This page collects calculated values of formation energy and volume per atom for 17 crystals of space group I-42m. All calculations were carried out in the unnamed code with r2SCAN.

```
crystal     formation energy (eV/atom)  volume per atom (Å³)
KLaTi2O6                        −3.311                 11.87
BaZr2SnO6                       −3.057                 14.35
CaTi2PbO6                       −2.964                 11.71
BeAl2SiN4                       −1.467                  9.40
SrCu2SiS4                       −1.054                 19.74
Zn2AlAgS4                       −0.953                 20.38
K2AlInTe4                       −0.925                 34.04
BeCd3S4                         −0.900                 22.05
Li2HgSiSe4                      −0.842                 24.00
HfZnCu2Se4                      −0.746                 22.93
TaCu3S4                         −0.682                 18.69
Li2CdSiTe4                      −0.632                 30.58
MgAg2SiSe4                      −0.602                 25.18
In3TlS4                         −0.413                 25.90
ZnAu2SiS4                       −0.410                 20.44
In2SbAs                         −0.301                 31.73
Ag2HgSnSe4                      −0.292                 28.19
```

The largest volume per atom in the table belongs to K2AlInTe4 (34.04 Å³), and the smallest to BeAl2SiN4 (9.40 Å³). A higher formation energy usually goes with a larger volume per atom in this table. A case that does not fit is the comparison of ZnAu2SiS4 (formation energy −0.410 eV/atom, volume per atom 20.44 Å³) with K2AlInTe4 (formation energy −0.925 eV/atom, volume per atom 34.04 Å³), where the higher formation energy is accompanied by a smaller volume per atom.